Calculated band gaps of crystals of space group Imm2 that contain sulfur

Calculated values of band gaps for 7 crystals of space group Imm2 that contain sulfur follow. Method: PBE. Program: GPAW. Unlike the other columns, the mean atomic mass follows directly from the formula.

| crystal | band gap (eV) | mean atomic mass (u) |
|---|---|---|
| InAsTeS2 | 0.260 | 76 |
| NaAlCuS3 | 0.000 | 35 |
| TaNbCS | 0.000 | 79 |
| MnCrS2 | 0.000 | 43 |
| InBiTeS2 | 1.231 | 103 |
| Cd2PbSe2S | 1.530 | 104 |
| InSbTeS2 | 0.269 | 86 |

Along InAsTeS2 0.260 eV, InSbTeS2 0.269 eV, InBiTeS2 1.231 eV, one element moves down its group and the band gap grows each time. Where the mean atomic mass is higher, the band gap is usually larger too. TaNbCS runs against this: its mean atomic mass is higher than that of InAsTeS2 (79 u against 76 u), yet its band gap is smaller (0.000 eV against 0.260 eV). These calculations do not show whether all of these crystals can be made. Some exist only on paper.